### Computed volume per atom and formation energy for crystals that contain palladium

Calculated values of volume per atom and formation energy are given below for 9 crystals that contain palladium. All calculations were performed with SevenNet-0 in SevenNet.

```
crystal    structure  volume per atom (Å³)  formation energy (eV/atom)
CoPd3       P6_3/mmc                14.582                       0.054
PdSn4           Ccce                24.889                      -0.259
SrCaInPd2         Cc                24.972                      -0.689
MnCo2Pd5        Cmmm                14.284                       0.016
FePd2Pt        F-43m                14.746                      -0.075
Y2PdPtBi2        R3m                25.599                      -0.990
NiPdGe2       P2_1/m                15.063                      -0.394
LiCuPd          Imma                15.471                      -0.257
Pd8Mo         I4/mmm                15.447                      -0.089
```

Where the volume per atom is larger, the formation energy is usually lower. Not all crystals follow this pattern. For LiCuPd, the volume per atom is 15.471 Å³ and thus larger than the 15.063 Å³ of NiPdGe2, while the formation energy of LiCuPd (-0.257 eV/atom) is higher than that of NiPdGe2 (-0.394 eV/atom). Although the volume per atom is almost equal for PdSn4 (24.889 Å³) and SrCaInPd2 (24.972 Å³), the formation energy differs clearly, at -0.259 eV/atom against -0.689 eV/atom.